## Mean nearest-neighbour distance and formation energy of crystals that contain copper

This table summarizes calculated values of mean nearest-neighbour distance and formation energy for 13 crystals that contain copper. Each value comes from MACE-MPA-0, as implemented in MACE 0.3.16.

```
crystal       structure  mean nearest-neighbour distance (Å)  formation energy (eV/atom)
Cu4As2Se          P-6m2                               2.3600                        0.20
Cu6B2C3O3          Pmm2                               1.6783                        0.07
CoCu3Sb2           P4mm                               2.5872                        0.07
Co4NiCu              Cm                               2.4531                        0.05
NiCu             P4/nmm                               2.4949                        0.01
Ni3Cu2Ag3Sn4       P2/m                               2.6014                        0.00
CuTe           P6_3/mmc                               2.5634                       −0.04
Ti4CuAg          P4/mmm                               2.7734                       −0.09
TiMnCu2S4         I-42m                               2.3246                       −0.72
RbCuAgBr4        P4/nmm                               2.7208                       −0.79
Mg2InCuSe4           P1                               2.5197                       −0.81
CuGeO2           P4/nmm                               2.0358                       −0.91
NaCuH2O2          P-4m2                               1.3961                       −0.98
```

The highest formation energy in the table belongs to Cu4As2Se (0.20 eV/atom), and the lowest to NaCuH2O2 (−0.98 eV/atom). For these crystals, the mean nearest-neighbour distance and the formation energy appear to vary independently of one another. These results do not establish that each crystal can actually be made. Some of the structures considered exist only on paper.